## Formation energy, maximum atomic spin moment and volume per atom of crystals that contain iron

This table reports the formation energy, maximum atomic spin moment and volume per atom of 6 crystals that contain iron, calculated with PBEsol using the unnamed plane-wave code. No calculation is involved in the mean atomic mass, which follows from the composition given by the formula.

| crystal | mean atomic mass (u) | formation energy (eV/atom) | max. spin moment of an atom (μB) | volume per atom (Å³) |
|---|---|---|---|---|
| FeCoB (Ima2) | 41.86 | -0.355 | 1.90 | 8.55 |
| MnFe3CoNi3 (Amm2) | 57.19 | 0.074 | 3.05 | 11.17 |
| ZnFe2Pd (P4/mmm) | 70.87 | 0.178 | 2.62 | 12.84 |
| Lu2Fe3Ru3Si4 (P2/m) | 77.75 | -0.631 | 1.38 | 14.37 |
| TaNb5Fe7 (R3m) | 79.72 | -0.182 | 1.25 | 13.49 |
| ZnFeSb2 (P-3m1) | 91.19 | 0.004 | 0.98 | 18.93 |

There is a general tendency for the mean atomic mass to be lower where the maximum atomic spin moment is larger. Compared with FeCoB, MnFe3CoNi3 has a larger maximum atomic spin moment (3.05 μB vs. 1.90 μB) and still a higher mean atomic mass (57.19 u vs. 41.86 u), contrary to the trend. Across the table, the maximum atomic spin moment ranges from 0.98 μB for ZnFeSb2 to 3.05 μB for MnFe3CoNi3.